This table brings together 13 crystals that contain oxygen and reports their maximum atomic spin moments, which we compute with PBEsol in GPAW. Unlike the other columns, the mean atomic mass needs no calculation, since the formula fixes it.

```
crystal             mean atomic mass (u)  max. spin moment of an atom (μB)
HfTi2NbO8 (P2)                        41                               0.2
AlNiBi2O6 (R3)                        60                               0.8
Co3Cu3O8 (R-3m)                       35                               2.0
Sr2Ir2O5 (P4/mmm)                     71                               0.5
Ba2LaRuO6 (P-1)                       61                               2.0
CaRuPbBiO6 (F-43m)                    65                               1.9
La2MnNiO6 (Fm-3m)                     49                               2.8
Al2CoNiO6 (R3)                        27                               0.9
In2NiO4 (spinel)                      50                               1.6
TiTaV2O8 (Cm)                         38                               1.3
Zn5CuO6 (P3m1)                        41                               0.2
Ta2FeO6 (P4_2/mnm)                    57                               3.5
VCrO4 (Cmcm)                          28                               2.6
```

The mean atomic mass and the maximum atomic spin moment show no clear relation in this table.